### Mean nearest-neighbour distance and minimum optical phonon frequency for a set of crystals that contain molybdenum

The mean nearest-neighbour distance and minimum optical phonon frequency of 16 crystals that contain molybdenum were calculated with CHGNet 0.3.0 in the chgnet package, and the results are collected in the following table.

| crystal | structure | mean nearest-neighbour distance (Å) | min. optical phonon at Γ (cm⁻¹) |
|---|---|---|---|
| W3MoO12 | Cm | 1.84 | 47 |
| CrMoO6 | P4/mmm | 1.85 | -257 |
| Ta2MoO8 | Cmm2 | 1.89 | -169 |
| MgZnMo2O8 | P2 | 1.89 | 69 |
| InAgMo2O8 | I-4 | 1.91 | 54 |
| MoTeO6 | P4/mmm | 1.92 | -158 |
| MoTe2O9 | P4/mmm | 1.92 | -142 |
| Ga2MoO6 | P4_2/mnm | 1.96 | 69 |
| HfTiMo2O8 | P2/m | 2.03 | -187 |
| ZrHfMo2O8 | C222 | 2.05 | 70 |
| MoSnO4 | Pmn2_1 | 2.05 | -226 |
| Zr2HfMoO8 | Pmm2 | 2.08 | -77 |
| Nb3MoO6 | R3 | 2.12 | -75 |
| MoP | WC type | 2.46 | 256 |
| W2MoSi6 | C222 | 2.56 | 45 |
| MoGe2 | I4/mmm | 2.67 | -57 |

Mean nearest-neighbour distance and minimum optical phonon frequency do not appear to be related in any clear way here. For MgZnMo2O8 and MoTeO6, the mean nearest-neighbour distance is almost the same (1.89 Å versus 1.92 Å), whereas the minimum optical phonon frequency differs clearly (69 cm⁻¹ versus -158 cm⁻¹). In the table, negative phonon frequencies stand for imaginary frequencies. Where they occur, the structure is not stable in the given form.